Effective hole mass and band gap of crystals of three elements

This update covers 9 crystals of three elements, with the effective hole mass and band gap of each calculated with revPBE in VASP 6.6.1. For the geometry, we relied on structures relaxed earlier with PBE.

| crystal | hole mass (mₑ) | band gap (eV) |
|---|---|---|
| InCu7O4 (C2/m) | 1.49 | 0.540 |
| Ge5Te4S (Cm) | 0.25 | 0.591 |
| Li7InO4 (C2/m) | 3.15 | 0.795 |
| Zr3HfS8 (Pmm2) | 0.41 | 0.911 |
| AgBiO2 (C2/c) | 0.61 | 1.234 |
| SiSn3O8 (P3m1) | 3.08 | 1.831 |
| Sc2GaH9 (P-3m1) | 0.71 | 2.096 |
| GaBiO3 (R-3c) | 0.99 | 2.404 |
| YGaO3 (R-3c) | 1.20 | 3.806 |

Put side by side, the effective hole mass and band gap values show no clear pattern. The 6 crystals that contain oxygen have a mean effective hole mass of 1.75 mₑ, compared with 0.46 mₑ for the rest. At the top end of the effective hole mass column is Li7InO4 (3.15 mₑ), and at the bottom end is Ge5Te4S (0.25 mₑ).